Using Quantum ESPRESSO with PBE, we calculated the distance to the site's neighbours and change in volume per atom of 8 point defects in crystals that contain tellurium. The table summarises these values.

| crystal | crystal structure | defect | mean distance to neighbours (Å) | change in volume (%) |
|---|---|---|---|---|
| Zn3Cd3TeS5 | P3m1 | Al-doped, cell of 36 atoms | 2.3481 | 1.10 |
| Zn2CdTe3 | P3m1 | 8.33% As | 2.4964 | -2.36 |
| Cd2TeSe | P3m1 | S-doped, cell of 36 atoms | 2.6318 | -0.64 |
| CoNiTe2 | P-3m1 | 8.33% Sb | 2.6389 | -0.49 |
| Zn4TeS3 | P-43m | Br-doped, cell of 32 atoms | 2.7094 | 0.20 |
| CdPbTeSe | R3m | 25% Au, −0.5% biaxial strain in the (0001) plane | 2.9310 | -1.51 |
| SrTe | rock salt | As-doped, cell of 32 atoms | 3.2304 | -1.04 |
| Pb3TeSe2 | C2/m | I-doped, cell of 30 atoms | 3.4316 | 1.94 |

The change in volume per atom ranges from -2.36 % for Zn2CdTe3 with 8.33% As up to 1.94 % for I-doped Pb3TeSe2. For this set of crystals, the distance to the site's neighbours and the change in volume per atom vary without any clear link between them.